Using the unnamed code with PBEsol, the shear modulus, elastic constant C13 and formation energy were calculated for 6 crystals of space group P4/mmm that contain aluminium, and the results are collected in the table below.

| crystal | shear modulus (GPa) | C13 (GPa) | formation energy (eV/atom) |
|---|---|---|---|
| SrZrAl2O6 | 142 | 111.0 | -3.0259 |
| CaZrAl2O6 | 140 | 112.9 | -3.0136 |
| MgZrAl2O6 | 122 | 117.3 | -2.7503 |
| Ba2AlSbO6 | 107 | 95.4 | -2.4981 |
| AlNi2Cu | 91 | 163.7 | -0.4153 |
| TiTaVAl5 | 82 | 73.1 | -0.3080 |

In this table, the ranking by shear modulus is the ranking by formation energy turned upside down. For MgZrAl2O6 -2.7503 eV/atom, CaZrAl2O6 -3.0136 eV/atom, SrZrAl2O6 -3.0259 eV/atom, where only one element is replaced by the next one down its group, the formation energy goes down with each step.